The table lists the volume per atom and density of 8 crystals of two elements, calculated with PBE in VASP. We take the mean atomic mass from the chemical formula. No calculation is needed for it.

```
crystal,volume per atom (Å³),density (g/cm³),mean atomic mass (u)
TiTa7 (Cmmm),18.1,15.0,164.31
Ca3Ni (P6_3/mmc),29.1,2.6,44.73
Cd2Si3 (R-3m),20.7,5.0,61.81
Hf2H5 (P4/mmm),7.6,11.3,51.72
Al2W (P6_422),15.5,8.5,79.27
B3F2 (P4mm),10.0,2.3,14.09
Ru3B2 (P6/mmm),12.0,9.0,64.97
ZnCu (Cmmm),13.1,8.2,64.46
```

Of all entries, Ca3Ni has the largest volume per atom, at 29.1 Å³, and Hf2H5 the smallest volume per atom, at 7.6 Å³. Across the table, the density and the volume per atom vary without any evident connection. The density follows from two quantities: the mean atomic mass and the volume per atom. Their ratio, taken in u per Å³ and multiplied by 1.6605, gives g/cm³. Measured volumes are usually slightly smaller than those from PBE, so its densities are usually slightly too low.